Volume per atom, lattice parameter b, Debye temperature and lattice parameter c for a set of crystals of space group Pmmm that contain oxygen

Listed below are the volume per atom, lattice parameter b, Debye temperature and lattice parameter c of 10 crystals of space group Pmmm that contain oxygen. None of the values is taken from experiment: each was calculated with rigid-ion Morse, with LAMMPS 22 Jul 2025 used for the runs.

```
crystal     volume per atom (Å³)  b (Å)  elastic Debye temperature (K)   c (Å)
Si3SnO8                      9.2  6.125                         807.00  6.2907
ZrGeO4                      11.2  6.538                         691.96  6.7328
BaSrTiSnO6                  13.1  5.676                         538.25  5.6941
ZrSiGeSnO8                  10.7  6.382                         682.50  6.6492
BaSrZrSnO6                  14.2  5.850                         534.91  5.8409
GeSnO4                      10.7  6.481                         667.82  6.5517
Zr3GeO8                     12.0  6.700                         655.93  6.8010
TiSiO4                       9.4  6.234                         878.12  6.2793
BaSrZrTiO6                  13.5  5.703                         570.64  5.7281
Ti2SiSnO8                   10.3  6.418                         720.64  6.4623
```

If the crystals are compared pairwise, the one with the larger volume per atom mostly has the lower Debye temperature. If ZrGeO4 is compared with GeSnO4, the tendency is seen to be reversed. The volume per atom of ZrGeO4 (11.2 Å³) is larger than that of GeSnO4 (10.7 Å³), whereas its Debye temperature (691.96 K) is higher than that of GeSnO4 (667.82 K). For the 3 crystals that contain strontium, the Debye temperature averages 547.93 K. The remaining crystals average 729.14 K. The Debye temperature ranges from 534.91 K for BaSrZrSnO6 to 878.12 K for TiSiO4.